### Band gap and electron affinity across films with (100) faces

For 10 films with (100) faces the table gives band gap and electron affinity, each value calculated at the HSE06@PBE level with GPAW. All crystal structures had been relaxed with r2SCAN before these calculations were run.

| crystal | crystal structure | film | band gap (eV) | electron affinity (eV) |
|---|---|---|---|---|
| AlGa2As3(100) | Imm2 | 10.0 Å | 1.40 | 4.043 |
| AlGa2P3(100) | C2 | 17.3 Å | 1.84 | 4.032 |
| SrAgSF(100) | P4/nmm | 8.1 Å | 1.92 | 2.707 |
| ZrSeO(100) | P4/nmm | 9.1 Å | 2.02 | 3.651 |
| CdHgS2(100) | Pmn2_1 | 6.3 Å | 2.54 | 4.058 |
| KAuS(100) | Cmcm | 6.3 Å | 3.07 | 2.192 |
| AlGa2N3(100) | Imm2 | 6.3 Å | 3.12 | 3.468 |
| NaNO2(100) | Imm2 | 8.9 Å | 4.22 | 2.499 |
| BSbO4(100) | I-4 | 7.2 Å | 4.68 | 3.181 |
| BaSrF4(100) | P4/nmm | 6.3 Å | 7.14 | 0.779 |

On the whole, the larger the electron affinity, the smaller the band gap, as a rule rather than without fail. An exception is BSbO4(100): its electron affinity is larger than that of KAuS(100) (3.181 eV against 2.192 eV), yet its band gap is larger (4.68 eV against 3.07 eV). CdHgS2(100) comes out with the largest electron affinity in the table, 4.058 eV, while BaSrF4(100) has the smallest, 0.779 eV.